Computed change in volume per atom, maximum gap near the Fermi level and distance to the site's neighbours of arsenic-doped crystals

We calculated the change in volume per atom, maximum gap near the Fermi level and distance to the site's neighbours of 14 arsenic-doped crystals with PBEsol in Quantum ESPRESSO, and the table collects the results.

| crystal | crystal structure | defect | change in volume (%) | max. gap near the Fermi level (eV) | mean distance to neighbours (Å) |
|---|---|---|---|---|---|
| HgTe | P3_121 | As-doped, cell of 24 atoms | −1.8 | 0.302 | 2.657 |
| Cd4TeS3 | P-43m | As-doped, cell of 32 atoms | 0.5 | 0.307 | 2.588 |
| CdSe | wurtzite | As-doped, cell of 36 atoms | −0.2 | 0.357 | 2.574 |
| Zr2SN2 | P6_3/mmc | As-doped, cell of 30 atoms | 1.1 | 0.427 | 2.996 |
| InP | zinc blende | As-doped, cell of 32 atoms | 0.1 | 0.494 | 2.531 |
| TiSi3O8 | Immm | As-doped, cell of 36 atoms | 19.4 | 0.583 | 2.331 |
| CsAuTe | Pmma | As-doped, −2.4% biaxial strain in the (001) plane, cell of 24 atoms | 0.0 | 0.729 | 2.428 |
| YGa4InN6 | P3m1 | As-doped, cell of 36 atoms | 3.8 | 0.764 | 2.417 |
| ZrSiC2 | R3m | As-doped, cell of 28 atoms | 3.6 | 1.199 | 2.460 |
| Zn5CdS6 | P3m1 | As-doped, cell of 36 atoms | 0.5 | 1.429 | 2.431 |
| ZnS | P6_3mc | As-doped, cell of 48 atoms | 0.6 | 1.620 | 2.381 |
| Si3GeO8 | P-4 | As-doped, cell of 24 atoms | 5.2 | 1.732 | 2.325 |
| C | P6_3/mmc | As-doped, cell of 48 atoms | 3.8 | 2.605 | 1.795 |
| BaLi2MgP2O8 | P-3 | As-doped, cell of 42 atoms | 1.5 | 4.870 | 1.715 |

Of all entries, As-doped TiSi3O8 has the largest change in volume per atom (19.4 %) and As-doped HgTe has the smallest (−1.8 %). The change in volume per atom and the distance to the site's neighbours tend to move in opposite directions: a larger change in volume per atom usually means a smaller distance to the site's neighbours. The tendency does not hold for As-doped Zr2SN2 and As-doped CsAuTe. Although As-doped Zr2SN2 has the larger change in volume per atom, 1.1 % compared with 0.0 %, its distance to the site's neighbours of 2.996 Å is larger than the 2.428 Å of As-doped CsAuTe. Of the crystals listed, 3 contain silicon. Their mean change in volume per atom is 9.4 %, compared with 0.9 % for the others.